The minimum direct gaps of crystals that contain cadmium

Here are 14 crystals that contain cadmium with their minimum direct gaps. None of these numbers were measured. They come from AM05 calculations run in VASP. The structures themselves were not relaxed here. That was done before, with PBE. One column needs no calculation. The mean atomic mass comes straight from the formula.

```
crystal      structure  minimum direct gap (eV)  mean atomic mass (u)
MgCd2O3           P3m1                     0.32                 49.52
Zn5CdO6             Cm                     0.46                 44.61
Cd4SiSnO8         P2/m                     0.61                 51.74
ZnCd3Se3S           Pm                     0.65                 83.95
Cd8SeS7           P3m1                     0.68                 75.17
Mg3Zn3Cd2O8       P3m1                     0.69                 38.87
Cd6SeS5           P3m1                     0.70                 76.14
Zn3CdSe2S2        P3m1                     0.72                 66.33
CdS             P6_3mc                     1.04                 72.23
CdS           wurtzite                     1.11                 72.23
Cs2CdSnI6         P4/m                     1.49                125.83
LaTlCdMoO6       F-43m                     2.02                 64.76
CdF2          P4_2/mnm                     2.87                 50.14
CaCdF4          P4/mmm                     4.21                 38.08
```

The mean atomic mass and the minimum direct gap vary here without a clear connection.